Crystals that contain oxygen: volume per atom, formation energy and band gap

The volume per atom, formation energy and band gap below are computed values. We got them with PBEsol in VASP, for 15 crystals that contain oxygen.

| crystal | structure | volume per atom (Å³) | formation energy (eV/atom) | band gap (eV) |
|---|---|---|---|---|
| Cd4SO3 | P-43m | 18.11 | -0.8745 | 0.0 |
| Nb6SiC2O3 | C2 | 11.93 | -0.9940 | 0.0 |
| ZnCd2SnO4 | P3m1 | 15.67 | -1.0676 | 0.0 |
| TiWCO | R3m | 10.37 | -1.1609 | 0.0 |
| Na2SnAsCO7 | P2_1/m | 14.50 | -1.5735 | 0.0 |
| In2O3 | R3m | 13.46 | -1.5822 | 0.5 |
| SrFe2SnO6 | Fm-3m | 10.82 | -1.6454 | 0.0 |
| MnCrO4 | P2_1/m | 10.09 | -1.8318 | 0.0 |
| NaYSO | P3m1 | 24.91 | -1.9593 | 3.2 |
| CaZnO2 | Cmmm | 15.00 | -2.1477 | 1.7 |
| Ta3SnO6 | P6_3/mcm | 13.96 | -2.2818 | 0.0 |
| Li2NbVO6 | Fm-3m | 11.01 | -2.3503 | 0.6 |
| NaCaSiHO4 | P2_1 | 11.58 | -2.5272 | 4.6 |
| Zr2SiGeO8 | Cmmm | 10.70 | -2.7675 | 1.3 |
| SrSc2B2O7 | R32 | 16.43 | -3.0250 | 4.5 |

For the volume per atom, the two ends are NaYSO at 24.91 Å³ and MnCrO4 at 10.09 Å³. What about the volume per atom and the band gap? In this table I don't see a clear link between them. Now group them. Crystals that contain sodium: 3 of them, mean volume per atom 17.00 Å³. All the others: mean volume per atom 13.13 Å³.